**Calculated maximum atomic spin moment, maximum shift of a host atom and maximum gap near the Fermi level for point defects in crystals that contain chlorine**

Using VASP with r2SCAN+D3(BJ), we obtained the maximum atomic spin moment, maximum shift of a host atom and maximum gap near the Fermi level of 8 point defects in crystals that contain chlorine, listed in the table below.

```
crystal   crystal structure                                                defect  max. spin moment of an atom (μB)  max. shift of a host atom (Å)  max. gap near the Fermi level (eV)
Cd2I3Cl                R-3m   Cd vacancy (next to 2 Cl and 4 I), cell of 23 atoms                              0.31                            0.6                                1.90
BeCl2                  Ibam                          Be vacancy, cell of 29 atoms                              0.40                            0.2                                5.99
TaI2Cl2                Immm             I vacancy (site 2 of 2), cell of 29 atoms                              0.24                            0.2                                0.62
Mg3ICl5                P31m                     Cl interstitial, cell of 28 atoms                              0.43                            0.7                                4.05
Zn3CdCl8               R-3m  Cl vacancy (next to 1 Cd and 2 Zn), cell of 23 atoms                              0.31                            1.2                                1.94
ScAlCl6                  R3                   Cl-on-Al antisite, cell of 32 atoms                              0.55                            0.5                                1.60
BiSCl                  Pnma                          Bi vacancy, cell of 23 atoms                              0.19                            2.3                                0.75
BiClO                P4/nmm                          Cl vacancy, cell of 23 atoms                              0.06                            0.1                                2.58
```

Across the table, the maximum shift of a host atom and the maximum gap near the Fermi level vary without a clear connection. No crystal in the table exceeds the maximum shift of a host atom of the Bi vacancy in BiSCl, and none falls below that of the Cl vacancy in BiClO.